**Calculated minimum direct gaps of crystals of space group I-4m2**

For 7 crystals of space group I-4m2, we calculated the minimum direct gaps with PBE, using SIESTA. The results are collected in the table below. Before these calculations, the structures had been relaxed with PBEsol. The mean atomic mass is listed for reference and follows from the formula, not from any calculation.

| crystal | mean atomic mass (u) | minimum direct gap (eV) |
|---|---|---|
| LuTaSi2O8 | 45.0 | 3.7 |
| HfGeO4 | 52.5 | 3.3 |
| YNbSi2O8 | 30.5 | 2.8 |
| ZrHfC2O8 | 35.1 | 4.6 |
| MgCd4Se5 | 86.9 | 1.1 |
| MgCd4Te5 | 111.2 | 1.2 |
| MgCd4S5 | 63.4 | 1.7 |

As a rule, the minimum direct gap tends to be smaller where the mean atomic mass is higher. Against the tendency, the minimum direct gap of LuTaSi2O8 is larger than that of YNbSi2O8 (3.7 eV against 2.8 eV), even though LuTaSi2O8 has the higher mean atomic mass (45.0 u against 30.5 u). For MgCd4S5 1.7 eV, MgCd4Se5 1.1 eV, MgCd4Te5 1.2 eV, where one element moves down a group, the minimum direct gap shows no steady trend.